Crystals that contain sulfur: volume per atom, maximum zone-centre phonon frequency without LO shift and band gap

For this report, 6 crystals that contain sulfur were studied. Their volume per atom, maximum zone-centre phonon frequency without LO shift and band gap, as calculated with rSCAN in GPAW, are shown in the table.

```
crystal,structure,volume per atom (Å³),"max. phonon at Γ, no LO shift (cm⁻¹)",band gap (eV)
BaS,rock salt,33.30,147.88,2.49
SrS,rock salt,27.48,186.91,2.91
PbS,rock salt,26.54,43.62,0.62
CdS,zinc blende,25.20,228.68,1.50
NaLiS,half-Heusler,19.65,267.89,3.67
ZnBeS2,P3m1,16.94,562.90,3.58
```

The highest maximum zone-centre phonon frequency without LO shift is found for ZnBeS2 and the lowest for PbS, with values of 562.90 cm⁻¹ and 43.62 cm⁻¹. On the whole, the volume per atom tends to be smaller where the maximum zone-centre phonon frequency without LO shift is higher. BaS and PbS go against this tendency. BaS has the higher maximum zone-centre phonon frequency without LO shift of the two (147.88 cm⁻¹ against 43.62 cm⁻¹), but its volume per atom (33.30 Å³) is larger than that of PbS (26.54 Å³).